Calculated mean nearest-neighbour distance and density of states near the Fermi level of sheets that contain selenium

The table below lists the mean nearest-neighbour distance and density of states near the Fermi level of 15 sheets that contain selenium. All values were calculated with PBE in CP2K 2026.2.

| crystal | mean nearest-neighbour distance (Å) | DOS within 0.2 eV of the Fermi level (states/eV per atom) |
|---|---|---|
| NbW2SeS5 | 2.4372 | 0.378 |
| VW2SeS5 | 2.4031 | 0.321 |
| Re3Se2S4 | 2.4111 | 0.414 |
| TiTeSe | 2.6390 | 0.406 |
| Re2Se3S | 2.4582 | 0.267 |
| NbSeO | 2.2809 | 1.209 |
| TaW2SeS5 | 2.4380 | 0.349 |
| VTeSe | 2.5923 | 0.353 |
| Nb2Te3Se | 2.7174 | 0.750 |
| Ge2TeSeS2 | 2.5022 | 0.338 |
| NbMo2SeS5 | 2.4398 | 0.354 |
| NbMoTe2Se2 | 2.6558 | 0.472 |
| VSe2 | 2.5051 | 0.449 |
| W2SnSeS5 | 2.4517 | 0.200 |
| NbMoSeS3 | 2.4602 | 0.474 |

The highest density of states near the Fermi level in the table was found for NbSeO (1.209 states/eV per atom), the lowest for W2SnSeS5 (0.200 states/eV per atom). For these crystals, the mean nearest-neighbour distance was not a useful guide to the density of states near the Fermi level, as the two showed no clear relation. Among the crystals in the table, 9 contain sulfur. Their mean density of states near the Fermi level was 0.344 states/eV per atom, while that of the others was 0.607 states/eV per atom.